## Crystals of three elements: Poisson's ratio, maximum zone-centre phonon frequency without LO shift and minimum optical phonon frequency

Here we look at 11 crystals of three elements. Their Poisson's ratio, maximum zone-centre phonon frequency without LO shift and minimum optical phonon frequency were calculated with PET-OMAD-S, using UPET, and are collected in the table.

| crystal | structure | Poisson's ratio | max. phonon at Γ, no LO shift (cm⁻¹) | min. optical phonon at Γ (cm⁻¹) |
|---|---|---|---|---|
| WSeO6 | P4mm | 0.23 | 984.66 | −174.98 |
| HfTiC2 | P4/mmm | 0.23 | 646.44 | 207.76 |
| Hf6CN3 | Pm | 0.26 | 615.07 | 87.96 |
| Al3SbP2 | P3m1 | 0.30 | 424.38 | 60.06 |
| PtW2Si3 | Cm | 0.35 | 406.99 | 94.16 |
| NbPtSi2 | Pmmm | 0.36 | 349.18 | 47.37 |
| NbW2Mo | Imm2 | 0.34 | 254.03 | 143.02 |
| Mg4ZnSb | R-3m | 0.25 | 252.51 | 79.43 |
| TaNbSb2 | Imm2 | 0.30 | 248.33 | 109.67 |
| NbCu3Te4 | I-42m | 0.42 | 242.26 | 46.08 |
| Ge2SeS | R-3m | 0.27 | 186.82 | −85.70 |

The maximum zone-centre phonon frequency without LO shift does not follow the minimum optical phonon frequency in any clear way for these crystals. Looking down the minimum optical phonon frequency column, the largest value belongs to HfTiC2 (207.76 cm⁻¹) and the smallest to WSeO6 (−174.98 cm⁻¹). Look at the phonon frequencies listed in the table. Any value printed with a minus sign is really an imaginary frequency, and its presence means the structure is not stable in the form given.